# Crystals that contain chlorine compared by density and band gap

The table below gathers 16 crystals that contain chlorine and gives their density and band gap, all calculated with PBE in VASP 6.6.1.

| crystal | structure | density (g/cm³) | band gap (eV) |
|---|---|---|---|
| CsTlBrCl | P4mm | 4.3 | 3.0 |
| Ta2PN2Cl | Pc | 8.7 | 0.0 |
| NaCl | NiAs type | 2.1 | 4.4 |
| Cu2NCl | P4_2 | 4.3 | 0.0 |
| Rb2AgBiCl6 | P4/mmm | 3.5 | 0.0 |
| Na3ScCl4F2 | I4/mmm | 1.6 | 4.2 |
| K3Cd2Cl7 | I4/mmm | 2.7 | 2.5 |
| AgCl | wurtzite | 4.3 | 1.3 |
| Pb2NCl | R-3m | 8.3 | 0.0 |
| K3BiSbCl9 | P3m1 | 2.7 | 2.7 |
| Sn4Sb2BrCl | P2/m | 5.5 | 0.0 |
| LiInAsCl | P-6m2 | 3.4 | 0.0 |
| TaClO2 | P4/mmm | 5.5 | 1.2 |
| Ag2Hg3BrCl4 | R3m | 4.9 | 0.0 |
| Cd2PCl | P3m1 | 4.1 | 0.0 |
| Rb4AgCl5 | Immm | 3.1 | 2.8 |

There is a general trend linking the two properties. Crystals whose band gap is larger mostly have a density that is lower. Not every crystal follows suit. Although TaClO2 exceeds Rb2AgBiCl6 in band gap, with 1.2 eV against 0.0 eV, its density of 5.5 g/cm³ is higher than that of Rb2AgBiCl6, which is 3.5 g/cm³. The same kind of departure appears for CsTlBrCl and LiInAsCl. Here CsTlBrCl is the crystal with the larger band gap, at 3.0 eV rather than 0.0 eV, but its density, 4.3 g/cm³, is higher than the 3.4 g/cm³ of LiInAsCl. The 3 crystals in the table that contain nitrogen have a mean density of 7.1 g/cm³, compared with 3.7 g/cm³ for the rest. The highest density in the table belongs to Ta2PN2Cl, at 8.7 g/cm³, while Na3ScCl4F2 sits at the other end with 1.6 g/cm³.